Notes on films that contain germanium: density of states near the Fermi level and work function

This table lists the density of states near the Fermi level and work function of 13 films that contain germanium. All values were calculated with PW91 in VASP. Before these calculations, the structures had been relaxed with PBE.

```
crystal             crystal structure                    film  DOS within 0.2 eV of the Fermi level (states/eV per atom)  work function (eV)
Pt2Ge(10-10)                    P-62m                  17.8 Å                                                      0.279               5.076
Si2GeC(11-20)                    P3m1                   5.2 Å                                                      0.479               4.987
Pt2SiGe(100)                        –  8 Å, Ge at the surface                                                      0.288               4.966
CoNiSiGe(010)                  Pmn2_1                  16.0 Å                                                      0.637               4.725
NiPdSiGe(100)                  Pmn2_1                   3.5 Å                                                      0.507               4.689
TiSiGe(100)                      Fdd2                   4.9 Å                                                      0.514               4.682
NiPtGe2(010)                   Pmn2_1                  16.7 Å                                                      0.422               4.670
VMoGe4(010)                    P2_1/m                   6.9 Å                                                      0.760               4.546
NiPdGe2(010)                   P2_1/m                   7.1 Å                                                      0.494               4.525
WMoSi3Ge(010)                    Amm2                   6.9 Å                                                      0.670               4.339
MoSiGe(001)                      Cmcm                  11.6 Å                                                      0.571               4.254
SiGePb4(101)                   P4/mmm                   8.3 Å                                                      0.597               3.758
Ba2Sc2Si2GePb(010)                  –  8 Å, Pb at the surface                                                      0.787               3.071
```

The work function and the density of states near the Fermi level mostly move in opposite directions here. Where the work function is larger, the density of states near the Fermi level is usually lower. The tendency does not always hold. For CoNiSiGe(010) the work function is 4.725 eV, for NiPdGe2(010) it is 4.525 eV. The density of states near the Fermi level of CoNiSiGe(010) is 0.637 states/eV per atom, which is higher than the 0.494 states/eV per atom of NiPdGe2(010). Also look at VMoGe4(010) and MoSiGe(001). With 4.546 eV, VMoGe4(010) has a larger work function than MoSiGe(001), which has 4.254 eV. The density of states near the Fermi level does not follow. It is 0.760 states/eV per atom for VMoGe4(010) and 0.571 states/eV per atom for MoSiGe(001). So the density of states near the Fermi level of VMoGe4(010) is higher.